Calculated density of states near the Fermi level and maximum atomic spin moment for crystals of three elements

Each of the 10 crystals of three elements in the table has its density of states near the Fermi level and maximum atomic spin moment listed, as calculated with PBE in FLEUR. All structures used here come from a prior relaxation with PBEsol.

```
crystal    structure  DOS within 0.2 eV of the Fermi level (states/eV per atom)  max. spin moment of an atom (μB)
Fe3Co2Pd      P4/mmm                                                       0.67                             2.840
LaCeH4          R-3m                                                       1.24                             0.774
Fe2NiAg         P3m1                                                       0.88                             2.662
Co3Pt2Re3      P-6m2                                                       0.95                             0.907
Co6NiRu           Pm                                                       1.32                             1.725
FeCoB2        P2_1/m                                                       0.64                             1.019
FeCo2Pd5          Pm                                                       0.90                             3.030
Mn2CoRh      Heusler                                                       0.70                             3.073
MnNi6Pt        Fm-3m                                                       1.17                             3.382
Fe3Pd2Re3       Amm2                                                       0.85                             1.933
```

In this table, the density of states near the Fermi level and the maximum atomic spin moment are not related in any clear way. For the 5 crystals that contain iron, the mean density of states near the Fermi level is 0.79 states/eV per atom. For all other crystals it is 1.08 states/eV per atom.